# Survey of minimum optical phonon frequency and volume per atom in crystals that contain palladium

Using VASP with PBEsol, we computed the minimum optical phonon frequency and volume per atom for a set of 16 crystals that contain palladium, listed in the table that follows.

```
crystal	structure	min. optical phonon at Γ (cm⁻¹)	volume per atom (Å³)
Cu2PdH2	I4/mmm	109.6	8.6
Co3PdSi4	R3	142.7	11.4
CoCuPdPt	Pmmm	122.7	13.0
Pd2Si	Pnma	58.5	14.0
Pd4Mo	I4/m	150.4	14.5
TiPd7	Fm-3m	43.3	14.5
TiPdSi2	P2_1/m	89.5	14.7
Pd3Si2	P-3m1	98.5	14.8
NbPdSi	P-62m	121.5	14.9
HfGaPd2	Heusler	87.1	15.9
TiPdSi	half-Heusler	265.4	16.3
PdGe2	fluorite	151.8	17.9
Mg3Pd	Cu3Au type	121.4	18.0
In3Pd2	P-3m1	90.2	19.6
ZrTiPd2Sn2	P-4m2	100.4	20.1
InAuPdSb	P3m1	75.6	20.9
```

Among these crystals, InAuPdSb has the largest volume per atom, at 20.9 Å³, while Cu2PdH2 has the smallest volume per atom, at 8.6 Å³. The minimum optical phonon frequency does not follow the volume per atom in any obvious way here.